**Computed substitution energy, change in volume per atom and distance to the site's neighbours for point defects in crystals that contain oxygen**

The table below lists the substitution energy, change in volume per atom and distance to the site's neighbours of 6 point defects in crystals that contain oxygen. All values were calculated with r2SCAN in VASP 6.6.1.

| crystal | crystal structure | defect | substitution energy (eV) | change in volume (%) | mean distance to neighbours (Å) |
|---|---|---|---|---|---|
| HfSiO4 | I4_1/amd | Cd-doped, cell of 36 atoms | 12.890 | 1.874 | 2.3165 |
| LiInO2 | I4_1/amd | Mn-doped, cell of 32 atoms | 2.215 | 2.322 | 2.1870 |
| IrO2 | rutile | Pt-doped, cell of 24 atoms | 1.072 | 0.265 | 2.0052 |
| Ba2NbFeO6 | Fm-3m | Ta-doped, cell of 40 atoms | -0.584 | 0.045 | 2.0015 |
| PbO2 | P4_2/mnm | Ga-doped, cell of 24 atoms | -0.362 | -3.311 | 2.0213 |
| Ba3SnO | Pm-3m | Ge-doped, cell of 35 atoms | 0.747 | -0.730 | 3.8241 |

In most cases, a larger change in volume per atom was accompanied by a higher substitution energy. This did not hold for Mn-doped LiInO2 and Cd-doped HfSiO4. The change in volume per atom of Mn-doped LiInO2, 2.322 %, exceeded that of Cd-doped HfSiO4, 1.874 %, but the substitution energy of Mn-doped LiInO2 was lower, at 2.215 eV against 12.890 eV. Of the crystals in the table, Cd-doped HfSiO4 had the highest substitution energy, at 12.890 eV, and Ta-doped Ba2NbFeO6 the lowest, at -0.584 eV. Defect energies were computed for the neutral state, taking the pure elements as the reference for atoms added or removed.